We computed volume per atom, maximum atomic spin moment and formation energy with PBE in VASP 6.6.1 for 10 crystals that contain carbon, and the table gives the results. The mean atomic mass simply comes from the formula and is not an output of the calculations.

```
crystal        structure  mean atomic mass (u)  volume per atom (Å³)  max. spin moment of an atom (μB)  formation energy (eV/atom)
VSiC2                 Pm                    26                  11.1                              0.58                       0.062
Hf3Cr3CN5           P3m1                    64                  10.4                              2.61                      -0.962
Cd2Co3C           P4_332                    69                  12.5                              0.75                       0.457
Ta3Ga2CoC          Fd-3m                   108                  13.9                              0.00                      -0.501
Lu5V2C7             Cmmm                    76                  13.5                              0.00                      -0.412
Sr5Co2Rh12C10       Fmmm                    66                  13.2                              0.00                       0.150
Ta6V3Co3C2          Imm2                   103                  13.6                              0.18                      -0.396
Fe2Mo4C            Fd-3m                    73                  13.0                              1.67                      -0.036
Ta3CoNi2C          Fd-3m                   104                  13.0                              0.00                      -0.356
MnCo4PC2          I4/mcm                    43                   9.3                              2.06                       0.127
```

The largest volume per atom in the table belongs to Ta3Ga2CoC (13.9 Å³), the smallest to MnCo4PC2 (9.3 Å³). As a rule, crystals with a larger volume per atom here also have a higher mean atomic mass, though not every pair follows it.

The tendency does not hold for Lu5V2C7 and Ta3CoNi2C. The volume per atom is 13.5 Å³ for Lu5V2C7 and 13.0 Å³ for Ta3CoNi2C, while the mean atomic mass is 76 u and 104 u respectively, so the mean atomic mass of Lu5V2C7 is lower. Averaged over the 3 crystals that contain tantalum, the volume per atom is 13.5 Å³, compared with 11.9 Å³ for the rest.

The volumes here come from PBE, which usually makes them slightly larger than measured and the densities slightly too low.